The following table contains calculated effective electron mass and band gap for 9 crystals that contain sulfur. The calculations were done with vdW-DF-cx in VASP.

| crystal | structure | electron mass (mₑ) | band gap (eV) |
|---|---|---|---|
| HgPbS2 | P-4m2 | 0.27 | 0.5 |
| Ga4TeSe2S | P3m1 | 0.12 | 0.5 |
| Al4TeSe2S | P3m1 | 0.46 | 0.6 |
| Na2Se2S | Cmc2_1 | 0.36 | 0.6 |
| GaInS2 | P6_3mc | 0.17 | 1.1 |
| CdS | wurtzite | 0.12 | 1.1 |
| PbS | P6_3/mmc | 0.28 | 1.4 |
| ZnS | wurtzite | 0.17 | 2.2 |
| MgS | wurtzite | 0.26 | 3.4 |

For these crystals, knowing the band gap says little about the effective electron mass. Averaged over the 3 crystals that contain selenium, the effective electron mass is 0.31 mₑ. For the remaining crystals, the mean is 0.21 mₑ.